Table of density of states near the Fermi level, defect formation energy and maximum shift of a host atom for point defects in crystals that contain zirconium

We calculated the density of states near the Fermi level, defect formation energy and maximum shift of a host atom of 8 point defects in crystals that contain zirconium with LDA, using CP2K, and the results are given below.

| crystal | crystal structure | defect | DOS within 0.4 eV of the Fermi level (states/eV per atom) | defect formation energy (eV) | max. shift of a host atom (Å) |
|---|---|---|---|---|---|
| Zr6Al2Fe | P-62m | Al-on-Zr antisite (14-fold site), cell of 27 atoms | 0.966 | -0.31 | 0.051 |
| Zr4Co7Ge6 | Im-3m | Zr-on-Co antisite (6-fold site), cell of 34 atoms | 0.551 | 1.02 | 0.111 |
| ZrMoS4 | Pmma | S-on-Mo antisite, cell of 24 atoms | 0.483 | 3.60 | 0.310 |
| ZrMoTe2Se2 | Pm | Se-on-Te antisite (3-fold site), cell of 24 atoms | 0.483 | -0.52 | 0.146 |
| ZrTiSe4 | P2/m | Se vacancy (next to 1 Ti and 2 Zr), cell of 23 atoms | 0.346 | 2.39 | 0.355 |
| ZrTe2 | CdI2 type | H interstitial, cell of 28 atoms | 0.325 | 0.20 | 0.295 |
| Sc2ZrAs2Se2 | Pmmm | Se interstitial, cell of 29 atoms | 0.298 | -0.08 | 1.391 |
| ZrSnSe2S2 | Pm | Se vacancy (next to 2 Sn and 1 Zr), cell of 23 atoms | 0.182 | 0.89 | 0.290 |

On the whole, the maximum shift of a host atom fell as the density of states near the Fermi level rose, though not in every case. This did not hold for the Se vacancy in ZrTiSe4 and the Se vacancy in ZrSnSe2S2. The Se vacancy in ZrTiSe4 had a higher density of states near the Fermi level (0.346 states/eV per atom, against 0.182 states/eV per atom for the Se vacancy in ZrSnSe2S2), and yet its maximum shift of a host atom was larger: 0.355 Å against 0.290 Å. The smallest maximum shift of a host atom in the table belonged to the Al-on-Zr antisite in Zr6Al2Fe (0.051 Å), the largest to the Se interstitial in Sc2ZrAs2Se2 (1.391 Å). The defects were neutral, and their energies were for atoms exchanged with the pure elements.